This entry collects minimum direct gaps of 11 crystals of space group Pmm2. We calculated everything with LDA, using GPAW. The mean atomic mass is not a calculated result. It follows directly from the formula.

```
crystal     minimum direct gap (eV)  mean atomic mass (u)
Zr2TiSiO8                       2.3                    32
Si7Sn                           0.3                    39
Al3InAsP3                       1.4                    45
SiGe                            0.5                    50
Al6Sb2As3P                      0.8                    55
Hf3SiO8                         2.7                    58
Ba2HfTiO6                       2.5                    60
Ta2O5                           2.6                    63
HfTiPb2O6                       2.2                    74
NbPb2BiO6                       1.4                    81
AlInSbAs                        0.3                    85
```

There is no obvious pattern linking mean atomic mass to minimum direct gap among these crystals. Among the crystals, 6 contain oxygen. Their mean minimum direct gap is 2.3 eV, against 0.7 eV for the remaining ones.